We calculated the density of states near the Fermi level, mean nearest-neighbour distance, formation energy and Fermi velocity of 10 crystals that contain vanadium with LDA, running the calculations in SIESTA. The table gathers the results.

```
crystal	structure	DOS within 0.2 eV of the Fermi level (states/eV per atom)	mean nearest-neighbour distance (Å)	formation energy (eV/atom)	mean Fermi velocity (×10⁵ m/s)
V2Sn	I4/mmm	0.643	2.600	-0.0922	3.4
NbVPC	R3m	0.570	2.189	-0.6846	3.5
VGaSn2	R3m	0.888	2.779	0.2586	3.6
NbV3	P4/mmm	1.699	2.621	0.0635	3.6
VNi2	Immm	0.803	2.461	-0.2822	3.7
V3Mo	P4/mmm	1.390	2.581	-0.0667	3.9
V3W	P4/mmm	1.352	2.590	-0.0418	4.1
TaVCN	P-6m2	0.463	2.046	-0.9804	4.9
VGeSnC	P3m1	0.599	2.171	0.4323	5.0
VWN2	P-3m1	0.469	2.079	-1.3546	5.2
```

Scanning the Fermi velocity column, you will find the largest value for VWN2, at 5.2 ×10⁵ m/s, and the smallest for V2Sn, at 3.4 ×10⁵ m/s. In this table, mean nearest-neighbour distance and Fermi velocity tend to pull against each other, with a larger mean nearest-neighbour distance in most cases pairing with a lower Fermi velocity.

Not every pair follows this rule. V3W has a larger mean nearest-neighbour distance than NbVPC (2.590 Å against 2.189 Å), yet its Fermi velocity is higher: 4.1 ×10⁵ m/s against 3.5 ×10⁵ m/s. The same kind of deviation appears for VGaSn2 and V2Sn. Although VGaSn2 has the larger mean nearest-neighbour distance of the two (2.779 Å versus 2.600 Å), its Fermi velocity is higher: 3.6 ×10⁵ m/s for VGaSn2 and 3.4 ×10⁵ m/s for V2Sn. NbVPC and VGeSnC have nearly the same mean nearest-neighbour distance, 2.189 Å and 2.171 Å, but clearly different Fermi velocity: 3.5 ×10⁵ m/s against 5.0 ×10⁵ m/s.